The transverse speed of sound and elastic constant C12 in this table rest on calculations with rigid-ion Morse in LAMMPS 22 Jul 2025 and cover 15 crystals of space group P4/mmm that contain oxygen.

<table>
<tr><th>crystal</th><th>transverse speed of sound (km/s)</th><th>C12 (GPa)</th></tr>
<tr><td>SrCaTi2O6</td><td>4.7</td><td>127</td></tr>
<tr><td>CaZr2ZnO6</td><td>4.6</td><td>61</td></tr>
<tr><td>SrCaSn2O6</td><td>4.0</td><td>87</td></tr>
<tr><td>Sr3Zr2SnO9</td><td>4.2</td><td>76</td></tr>
<tr><td>Ba2ZrGeO6</td><td>4.0</td><td>102</td></tr>
<tr><td>BaSrZr2O6</td><td>4.2</td><td>79</td></tr>
<tr><td>SrZrAl2O6</td><td>4.0</td><td>212</td></tr>
<tr><td>SrCaZr2O6</td><td>4.6</td><td>69</td></tr>
<tr><td>SrZnO2</td><td>3.1</td><td>72</td></tr>
<tr><td>Ba2CaSn3O9</td><td>3.7</td><td>97</td></tr>
<tr><td>BaSr2Zr3O9</td><td>4.3</td><td>76</td></tr>
<tr><td>Ba3Zr2TiO9</td><td>4.1</td><td>91</td></tr>
<tr><td>Sr3MgO4</td><td>3.1</td><td>71</td></tr>
<tr><td>BaCaZr2O6</td><td>4.3</td><td>77</td></tr>
<tr><td>SrCaGe2O6</td><td>4.5</td><td>160</td></tr>
</table>

A mean transverse speed of sound of 4.3 km/s holds for the 7 crystals that contain calcium, against 3.9 km/s for the rest. In these crystals, the transverse speed of sound does not follow the elastic constant C12 in any clear way.